# Surface energy and electron affinity in a set of films that contain sodium

This table gives calculated values of the surface energy and electron affinity for 11 films that contain sodium, with every calculation done in VASP 6.6.1 at the PBEsol level.

| crystal | crystal structure | film | surface energy (J/m²) | electron affinity (eV) |
|---|---|---|---|---|
| NaCoF4(010) | Cmmm | 7.1 Å | 0.15 | 7.23 |
| NaMgF3(100) | Pnma | 5.5 Å | 0.63 | 1.93 |
| NaAlSi(100) | P4/nmm | 4.1 Å | 0.70 | 2.84 |
| Na6BiSb(11-20) | P-6m2 | 13.4 Å | 0.39 | 3.51 |
| RbNaLi2O2(100) | Pmn2_1 | 6.9 Å | 0.52 | 1.47 |
| Na3SbS4(001) | I-43m | 10.7 Å | 0.27 | 4.18 |
| NaC(110) | I4_1/acd | 4.8 Å | 0.41 | 0.84 |
| NaSrAs(10-10) | P-62m | 20.2 Å | 0.72 | 2.29 |
| NaMoO2(11-20) | R-3m | 5.7 Å | 0.98 | 2.01 |
| Na3VO4(100) | I-42m | 10.0 Å | 0.74 | 2.53 |
| NaMgAs(101) | P4/nmm | 11.2 Å | 0.81 | 4.34 |

Of all the crystals in the table, NaMoO2(11-20) has the highest surface energy at 0.98 J/m², while NaCoF4(010) has the lowest surface energy at 0.15 J/m². In this table, the electron affinity and the surface energy do not seem to be related in any clear way. Taking only the 3 crystals that contain oxygen, the mean surface energy is 0.75 J/m², while for the remaining crystals it is 0.51 J/m².